The following table covers 10 point defects in crystals that contain oxygen. It shows their calculated maximum gap near the Fermi level and maximum atomic spin moment, obtained with r2SCAN in GPAW.

| crystal | crystal structure | defect | max. gap near the Fermi level (eV) | max. spin moment of an atom (μB) |
|---|---|---|---|---|
| MnO | R-3m | O vacancy, cell of 27 atoms | 1.3 | 4.351 |
| MnAl2O4 | spinel | Fe-doped, cell of 28 atoms | 1.5 | 4.350 |
| NaNO3 | R-3c | Hg-doped, cell of 40 atoms | 1.8 | 0.364 |
| GeSnO4 | I-4m2 | In-doped, cell of 30 atoms | 1.8 | 0.112 |
| Y2TaNbO8 | C2 | Nb-on-Y antisite (site 2 of 2), cell of 24 atoms | 2.8 | 1.383 |
| YVO4 | I4_1/amd | Sn-doped, cell of 36 atoms | 3.3 | 0.094 |
| Sc2AlInO6 | R3 | In vacancy, cell of 39 atoms | 3.5 | 0.403 |
| HfO2 | rutile | 12.5% F | 4.0 | 0.322 |
| LuAl3O6 | R3 | Hg-doped, cell of 40 atoms | 4.2 | 0.128 |
| Zr3HfO8 | I-42m | 16.7% Y | 4.6 | 0.086 |

Compare the columns for maximum gap near the Fermi level and maximum atomic spin moment. Where the maximum gap near the Fermi level is larger, the maximum atomic spin moment is mostly smaller. Not every pair fits. Compare the In vacancy in Sc2AlInO6 (maximum gap near the Fermi level 3.5 eV, maximum atomic spin moment 0.403 μB) with In-doped GeSnO4 (maximum gap near the Fermi level 1.8 eV, maximum atomic spin moment 0.112 μB). The maximum gap near the Fermi level is larger for the In vacancy in Sc2AlInO6, and yet the maximum atomic spin moment is larger. Another exception is HfO2 with 12.5% F compared with Sn-doped YVO4. HfO2 with 12.5% F has the larger maximum gap near the Fermi level, 4.0 eV against 3.3 eV. Yet its maximum atomic spin moment is larger, 0.322 μB compared with 0.094 μB. For the maximum gap near the Fermi level, the two ends of the range are Zr3HfO8 with 16.7% Y and the O vacancy in MnO. Zr3HfO8 with 16.7% Y sits at the top with 4.6 eV, and the O vacancy in MnO sits at the bottom with 1.3 eV.